### Table of band gaps for crystals of space group Cm

For 8 crystals of space group Cm, we calculated the band gaps with PBE+D3 in Quantum ESPRESSO, and the results are gathered in the table below. All structures had first been relaxed with PBE+D3(BJ), and the calculations were then done on those structures. The mean atomic mass follows from the formula and does not depend on the calculations.

```
crystal        band gap (eV)  mean atomic mass (u)
GeSnBi2Sb2Te8            0.2                   134
GeSnBi4Te8               0.2                   146
In6Te2Se3S               0.3                   101
Bi2IBr                   0.4                   156
In6TeSe3S2               0.5                    93
Al2BAsN4                 0.8                    24
AsPN2Cl4                 2.9                    34
Al2GaBN4                 3.0                    24
```

Crystals with a higher mean atomic mass mostly have a smaller band gap, although this is a tendency rather than a strict rule. Compare Bi2IBr with GeSnBi2Sb2Te8. Although the mean atomic mass of Bi2IBr (156 u) is higher than that of GeSnBi2Sb2Te8 (134 u), the band gap of Bi2IBr (0.4 eV) is larger than that of GeSnBi2Sb2Te8 (0.2 eV). The 3 crystals that contain nitrogen have a mean band gap of 2.2 eV, while the others have a mean of 0.3 eV.

A word of caution: such calculations say nothing about whether all of these crystals can be made, and some of them exist only on paper.